# Computed mean nearest-neighbour distance and density of states near the Fermi level of selected crystals of space group P4/nmm

The table lists the mean nearest-neighbour distance and density of states near the Fermi level of 9 crystals of space group P4/nmm, calculated with WC in SIESTA.

```
crystal,mean nearest-neighbour distance (Å),DOS within 0.2 eV of the Fermi level (states/eV per atom)
Ta2CN,2.189,0.3
SnSO,2.413,0.5
NaFeAs,2.542,0.5
AlAuTeSe,2.626,0.3
LaZn2GaAs,2.648,0.3
LaZn2AlAs,2.667,0.3
LaZn2InAs,2.734,0.4
NaAlSi,2.754,0.2
TiAg,2.819,0.5
```

No consistent tendency linking the mean nearest-neighbour distance to the density of states near the Fermi level is observed in the table. No steady trend in the mean nearest-neighbour distance is seen when one element is replaced by the next in its group: LaZn2AlAs 2.667 Å, LaZn2GaAs 2.648 Å, LaZn2InAs 2.734 Å.